The table holds the density and band gap of 8 crystals that contain oxygen. All values are my own calculations with PBE, run in GPAW.

\begin{tabular}{lrr}
\hline
crystal & density (g/cm³) & band gap (eV) \\
\hline
Na2NiO2 (Immm) & 3.59 & 0.60 \\
CeO2 (rutile) & 5.92 & 1.92 \\
PtO2 (fluorite) & 11.70 & 0.00 \\
SrCeCuO4 (I4mm) & 6.29 & 0.00 \\
BaNaZrBiO6 (F-43m) & 6.26 & 1.22 \\
Rh3O4 (Fd-3m) & 7.39 & 0.00 \\
TiZnO3 (C2/m) & 4.57 & 1.98 \\
LiBiO3 (R3c) & 7.23 & 0.75 \\
\hline
\end{tabular}

Of all entries, PtO2 comes out with the highest density (11.70 g/cm³), while Na2NiO2 has the lowest (3.59 g/cm³). There is a tendency for the band gap to be smaller in crystals whose density is higher, but it does not hold for every pair.

An exception I find is CeO2, whose density (5.92 g/cm³) is higher than that of Na2NiO2 (3.59 g/cm³) while its band gap (1.92 eV) is larger than that of Na2NiO2 (0.60 eV). SrCeCuO4 and BaNaZrBiO6 are almost equal in density, at 6.29 g/cm³ and 6.26 g/cm³. Their band gaps, 0.00 eV and 1.22 eV, are not.

With PBE, the calculated band gaps usually come out smaller than the measured values.